## Films with (100) faces: surface energy, electron affinity and minimum direct gap

Here are 14 films with (100) faces, each with its surface energy, electron affinity and minimum direct gap. The numbers come from calculations with PBE, run in the unnamed code.

| crystal | crystal structure | film | surface energy (J/m²) | electron affinity (eV) | minimum direct gap (eV) |
|---|---|---|---|---|---|
| TiNbO4(100) | P-42_1m | 9.5 Å | 0.64 | 4.64 | 0.265 |
| ZnSnN2(100) | Pca2_1 | 5.9 Å | 1.02 | 4.61 | 0.588 |
| Sc2GeTe3Se(100) | Imm2 | 14.5 Å | 0.10 | 4.24 | 0.713 |
| AlIn2As2N(100) | Imm2 | 3.8 Å | 0.34 | 4.19 | 0.728 |
| In5AsN4(100) | Imm2 | 3.7 Å | 0.64 | 4.02 | 1.463 |
| BeCdSn2P4(100) | I-4 | 11.3 Å | 0.68 | 4.01 | 0.872 |
| SiO2(100) | rutile | 12.7 Å | 0.95 | 3.93 | 4.584 |
| Sc3Al2N5(100) | C2/m | 3.5 Å | 1.98 | 3.93 | 0.896 |
| HfTiO4(100) | C2/m | 6.1 Å | 1.42 | 3.59 | 2.038 |
| Sr2TiSnO6(100) | I4/m | 11.3 Å | 0.94 | 3.50 | 2.733 |
| SnPb4S5(100) | I4/mmm | 8.5 Å | 0.22 | 3.30 | 1.245 |
| Na4MgTe2Cl2(100) | I4/mmm | 11.8 Å | 0.12 | 2.88 | 1.864 |
| Y2ScInN4(100) | I-4m2 | 4.8 Å | 0.80 | 2.43 | 1.010 |
| SrClF(100) | P4/nmm | 6.2 Å | 0.46 | 1.81 | 5.197 |

The electron affinity and the minimum direct gap mostly pull in opposite directions. A larger electron affinity usually comes with a smaller minimum direct gap. Compare SiO2(100) with Y2ScInN4(100). The electron affinity is 3.93 eV for SiO2(100) and 2.43 eV for Y2ScInN4(100). The minimum direct gap is 4.584 eV for SiO2(100) and 1.010 eV for Y2ScInN4(100). So SiO2(100) has the larger electron affinity but the larger minimum direct gap. At the top of the minimum direct gap scale sits SrClF(100), with 5.197 eV. At the bottom sits TiNbO4(100), with 0.265 eV.